### Density, transverse speed of sound, Young's modulus and Grüneisen parameter across a set of crystals of space group Pm-3m

In VASP 6.6.1, with PBEsol, the density, transverse speed of sound, Young's modulus and Grüneisen parameter were calculated for 8 crystals of space group Pm-3m, and the table reports the results.

```
crystal   density (g/cm³)  transverse speed of sound (km/s)  Young's modulus (GPa)  Grüneisen parameter at 300 K
Mg8Si3Ge              2.3                               4.4                    104                          1.36
Mg8SiSn3              3.3                               3.0                     72                          1.40
CsRb3Br4              3.5                               1.4                     17                          1.65
Li4BrCl3              2.6                               2.9                     55                          2.05
Ca3CdO4               4.6                               4.0                    183                          1.69
TiTa3C4              12.4                               4.3                    563                          1.78
Mg8SiPb3              4.7                               2.4                     65                          1.48
Mg8SiGe3              2.9                               3.9                    102                          1.37
```

Where the transverse speed of sound is higher, the Young's modulus is usually higher too. Compare Mg8Si3Ge and Ca3CdO4. Although the transverse speed of sound of Mg8Si3Ge is higher (4.4 km/s against 4.0 km/s), its Young's modulus (104 GPa) is lower than the 183 GPa of Ca3CdO4.